This table gives the density of states near the Fermi level and maximum atomic spin moment of 10 point defects in crystals that contain platinum. Every value was computed with PBEsol using VASP 6.6.1.

```json
[
  {"crystal": "Co2Cu4Pt", "crystal structure": "R3m", "defect": "25% Ag, −3.6% biaxial strain in the (0001) plane", "DOS within 0.4 eV of the Fermi level (states/eV per atom)": 0.8, "max. spin moment of an atom (μB)": 1.7},
  {"crystal": "Co2Pt", "crystal structure": "CdI2 type", "defect": "25% Cu", "DOS within 0.4 eV of the Fermi level (states/eV per atom)": 1.0, "max. spin moment of an atom (μB)": 1.7},
  {"crystal": "Co3Ni3Pt2", "crystal structure": "Pmmm", "defect": "16.7% Pd", "DOS within 0.4 eV of the Fermi level (states/eV per atom)": 1.2, "max. spin moment of an atom (μB)": 1.8},
  {"crystal": "Al3NiPt", "crystal structure": "P3m1", "defect": "Mn-doped, cell of 30 atoms", "DOS within 0.4 eV of the Fermi level (states/eV per atom)": 0.3, "max. spin moment of an atom (μB)": 1.9},
  {"crystal": "NiCu8Pt3", "crystal structure": "Pmmm", "defect": "12.5% Co", "DOS within 0.4 eV of the Fermi level (states/eV per atom)": 0.7, "max. spin moment of an atom (μB)": 1.9},
  {"crystal": "Fe6CoPt", "crystal structure": "R-3m", "defect": "Fe vacancy (next to 3 Co, 10 Fe and 1 Pt), cell of 31 atoms", "DOS within 0.4 eV of the Fermi level (states/eV per atom)": 0.8, "max. spin moment of an atom (μB)": 2.7},
  {"crystal": "Fe2PdPt", "crystal structure": "I4/mmm", "defect": "Pt vacancy, cell of 31 atoms", "DOS within 0.4 eV of the Fermi level (states/eV per atom)": 0.8, "max. spin moment of an atom (μB)": 2.9},
  {"crystal": "FeNi4Pd2Pt", "crystal structure": "Pmm2", "defect": "Ni vacancy (site 4 of 4), −0.5% biaxial strain in the (010) plane, cell of 31 atoms", "DOS within 0.4 eV of the Fermi level (states/eV per atom)": 1.1, "max. spin moment of an atom (μB)": 3.0},
  {"crystal": "Fe4Ni7Pt5", "crystal structure": "P-4m2", "defect": "20% Ag", "DOS within 0.4 eV of the Fermi level (states/eV per atom)": 1.0, "max. spin moment of an atom (μB)": 3.0},
  {"crystal": "FeNiPt2", "crystal structure": "P4/mmm", "defect": "Co-doped, cell of 32 atoms", "DOS within 0.4 eV of the Fermi level (states/eV per atom)": 1.0, "max. spin moment of an atom (μB)": 3.1}
]
```

No clear relation between maximum atomic spin moment and density of states near the Fermi level appears in this table. Co3Ni3Pt2 with 16.7% Pd has the highest density of states near the Fermi level in the table, at 1.2 states/eV per atom, and Mn-doped Al3NiPt the lowest, at 0.3 states/eV per atom.